Worked example: transverse speed of sound, density, shear modulus and bulk modulus of crystals of three elements

Consider the following 14 crystals of three elements. Their transverse speed of sound, density, shear modulus and bulk modulus were calculated using SevenNet at the SevenNet-0 level, and the results are given in the table.

```
crystal	structure	transverse speed of sound (km/s)	density (g/cm³)	shear modulus (GPa)	bulk modulus (GPa)
ZrHf3N4	Cmmm	2.80	11.96	94	274.80
Co2Ru3Mo3	R32	2.45	10.63	64	259.88
CrCo10W	Cm	2.40	10.22	59	171.97
ThCu2H2	P6/mmm	1.84	9.69	33	125.92
Nb4Co7Ge6	Im-3m	2.61	8.85	61	199.37
TaNbP2	Imm2	2.86	8.67	71	193.15
ZrNb2O6	Immm	3.19	6.34	64	203.96
CuSbTe2	P-4m2	0.85	5.53	4	41.97
Ge6TeSe5	Cm	1.46	5.25	11	28.47
VSbO4	I-4m2	3.06	5.04	47	137.19
ScFeO3	R-3	4.00	4.38	70	170.36
Ge3Se4O2	P1	1.70	4.22	12	24.42
Al4BAs5	Imm2	2.95	3.82	33	71.05
KMgF3	cubic perovskite	3.80	3.00	43	68.89
```

No crystal in the table exceeds the density of ZrHf3N4, which is 11.96 g/cm³, and none falls below that of KMgF3, which is 3.00 g/cm³. Crystals with a higher density tend, on the whole, to have a higher bulk modulus as well. Compare CrCo10W with ZrNb2O6. The density of CrCo10W is higher (10.22 g/cm³ against 6.34 g/cm³), while its bulk modulus is lower (171.97 GPa against 203.96 GPa). A further case runs against the trend. For CuSbTe2 the density is 5.53 g/cm³ and for ScFeO3 it is 4.38 g/cm³, so CuSbTe2 has the higher density. Even so, the bulk modulus of CuSbTe2, 41.97 GPa, is lower than the 170.36 GPa of ScFeO3. Averaged over the 3 crystals that contain cobalt, the density comes to 9.90 g/cm³, compared with 6.17 g/cm³ for the rest.